**Worked example: mean nearest-neighbour distance and band gap of crystals that contain oxygen**

The table below lists the mean nearest-neighbour distance and band gap of 10 crystals that contain oxygen, all calculated with PBE in VASP. It is usual for band gaps from PBE to fall below the measured values.

```
crystal             mean nearest-neighbour distance (Å)  band gap (eV)
KLiH2O2 (Pm)                                      1.409            3.0
LuTaSi2O8 (I-4m2)                                 1.724            3.4
AlSbO4 (P6_3mc)                                   1.765            2.5
GaInO3 (R3m)                                      1.959            0.0
KScTi2O6 (Amm2)                                   1.968            2.5
YGaIn2O6 (R3)                                     2.088            2.0
LiTi2BiO6 (P4/mmm)                                2.089            2.0
CoAgO2 (P6_3mc)                                   2.111            0.0
ZnCoO2 (R-3m)                                     2.145            0.0
K4SnO4 (P-1)                                      2.315            2.3
```

Crystals with a larger band gap tend, on the whole, to have a smaller mean nearest-neighbour distance. This does not hold for every pair. Although the band gap of K4SnO4 (2.3 eV) is larger than that of GaInO3 (0.0 eV), the mean nearest-neighbour distance of K4SnO4 is larger: 2.315 Å against 1.959 Å. Splitting the table, the mean band gap is 2.6 eV for the 3 crystals that contain potassium and 1.4 eV for the remaining ones.